Below are bulk modulus and Young's modulus of 10 crystals that contain zinc. None of the values is measured. They were computed in UPET 0.3.1 with PET-MAD-S 1.6.

\begin{tabular}{lrrr}
\hline
crystal & structure & bulk modulus (GPa) & Young's modulus (GPa) \\
\hline
Zn3AgPt4 & I4/mmm & 174.2 & 173.6 \\
ZnCd2N2 & I4/mmm & 114.6 & 108.2 \\
ZnGeAsP & I2\_12\_12\_1 & 70.0 & 106.9 \\
ZnCu2GeS4 & I-42m & 76.2 & 85.6 \\
Zn2Cd4PdPt & Pmm2 & 95.4 & 61.2 \\
ZnCdTeSe & P3m1 & 46.8 & 48.3 \\
ZnCd3Se4 & Cm & 50.5 & 47.3 \\
LaZn & CsCl type & 43.0 & 40.1 \\
ZnCdTe2 & P3m1 & 41.5 & 37.8 \\
Li5Zn & P-62m & 21.0 & 26.5 \\
\hline
\end{tabular}

The bulk modulus spans from 21.0 GPa for Li5Zn to 174.2 GPa for Zn3AgPt4. The trend is positive. A higher bulk modulus usually comes with a higher Young's modulus. Zn2Cd4PdPt and ZnGeAsP form an exception. Zn2Cd4PdPt has a higher bulk modulus (95.4 GPa against 70.0 GPa). Its Young's modulus is lower all the same (61.2 GPa against 106.9 GPa).